The table below lists the c-axis Drude plasma energy and basal-plane phonon-limited resistivity at 300 K of 15 crystals of space group P-3m1, all calculated with PBEsol in the unnamed plane-wave code.

| crystal | c-axis Drude plasma energy (eV) | basal-plane phonon-limited resistivity at 300 K (μΩ cm) |
|---|---|---|
| W2Mo | 8.11 | 5 |
| Nb2W | 8.01 | 9 |
| TaW2 | 7.45 | 4 |
| AlCu2Ag | 7.02 | 6 |
| RhRu | 6.49 | 8 |
| AuPdSn2 | 6.20 | 11 |
| HfTa2C3 | 6.08 | 17 |
| TaNbC2 | 5.41 | 39 |
| ZrNb2C3 | 5.39 | 23 |
| Al3NiRu2 | 4.57 | 4 |
| In3Ir2 | 4.22 | 15 |
| WMoC2 | 3.94 | 24 |
| Hf2TiC2N | 3.94 | 9 |
| TiAg | 2.98 | 82 |
| LiTiS2 | 1.97 | 59 |

The basal-plane phonon-limited resistivity at 300 K and the c-axis Drude plasma energy tend to run against each other. Where the basal-plane phonon-limited resistivity at 300 K is higher, the c-axis Drude plasma energy is mostly lower. One exception is Nb2W compared with Al3NiRu2. Although the basal-plane phonon-limited resistivity at 300 K of Nb2W is higher, at 9 μΩ cm against 4 μΩ cm, its c-axis Drude plasma energy of 8.01 eV is higher than the 4.57 eV of Al3NiRu2. A second exception concerns TaNbC2 and Hf2TiC2N. TaNbC2 has the higher basal-plane phonon-limited resistivity at 300 K, 39 μΩ cm against 9 μΩ cm, yet its c-axis Drude plasma energy is higher than that of Hf2TiC2N, 5.41 eV against 3.94 eV.